Calculated elastic constant C12 and density, crystals that contain aluminium

The table lists the elastic constant C12 and density of 11 crystals that contain aluminium. All values were calculated with MACE-MPA-0+D3(BJ) in MACE.

| crystal | C12 (GPa) | density (g/cm³) |
|---|---|---|
| Al3AsP2 (I-4m2) | 49.3 | 2.9 |
| Al2TeSe (P3m1) | 22.6 | 3.9 |
| Al2TeSe (R3m) | 23.2 | 4.0 |
| AlGaIn2S6 (P-6m2) | 90.6 | 4.2 |
| MgAl4CdO8 (F-43m) | 160.0 | 4.4 |
| YAlO3 (R32) | 145.2 | 4.7 |
| Al5AgSe8 (F-43m) | 70.1 | 4.9 |
| BaTiAl2O6 (P4/mmm) | 156.5 | 5.3 |
| YAlGa2O6 (R3) | 160.9 | 5.6 |
| Y2AlGaO6 (R-3) | 239.3 | 5.8 |
| Y2AlGa2N5 (R-3m) | 140.2 | 6.2 |

At the two ends of the range of density stood Y2AlGa2N5 with 6.2 g/cm³ and Al3AsP2 with 2.9 g/cm³. Where the density was higher, the elastic constant C12 was mostly higher too. Y2AlGa2N5 and MgAl4CdO8 did not fit this. The density of Y2AlGa2N5 was higher (6.2 g/cm³ against 4.4 g/cm³), but its elastic constant C12, 140.2 GPa, was lower than the 160.0 GPa of MgAl4CdO8.